The table below lists lattice parameter a and density for 10 crystals with the wurtzite structure, calculated with PBEsol in VASP.

| crystal | a (Å) | density (g/cm³) |
|---|---|---|
| HgO | 3.80 | 10.380 |
| MgS | 4.03 | 2.078 |
| AuH | 2.98 | 14.229 |
| CdO | 3.64 | 6.544 |
| CdTe | 4.59 | 5.821 |
| LuS | 3.90 | 6.859 |
| BeTe | 3.95 | 5.135 |
| SnS | 4.84 | 4.238 |
| HfN | 3.46 | 11.124 |
| ZnO | 3.24 | 5.698 |

The highest density in the table is that of AuH, at 14.229 g/cm³, and the lowest is that of MgS, at 2.078 g/cm³. As a tendency, the crystals whose density is higher show a smaller lattice parameter a.

An exception is found in HgO and ZnO: the density of HgO is higher (10.380 g/cm³ against 5.698 g/cm³), but its lattice parameter a of 3.80 Å is larger than the 3.24 Å of ZnO. The density grows at each step of the series ZnO 5.698 g/cm³, CdO 6.544 g/cm³, HgO 10.380 g/cm³, in which one element descends its group.